Here you find 7 crystals of space group Pm with their effective hole mass, effective electron mass and band gap, all calculated with rev-vdW-DF2 using Quantum ESPRESSO.

```
crystal,hole mass (mₑ),electron mass (mₑ),band gap (eV)
Ge4TeSe3,0.351,0.2,0.463
W4Te7S,1.790,0.5,0.637
InSbS,0.694,0.3,0.682
Ge8TeSe4S3,0.471,0.2,0.723
In2Sb2SeS,0.542,0.8,0.802
CrMo3O12,1.789,1.4,1.088
SiAs2TeO8,0.763,0.9,1.571
```

On the whole, effective electron mass rises with band gap in this table, though not in every case. Compare Ge8TeSe4S3 with W4Te7S: with band gap values of 0.723 eV and 0.637 eV, the band gap of Ge8TeSe4S3 is larger. Its effective electron mass, however, is smaller, at 0.2 mₑ against 0.5 mₑ. Averaged over the 4 crystals that contain sulfur, the effective electron mass is 0.5 mₑ, against 0.8 mₑ for the rest.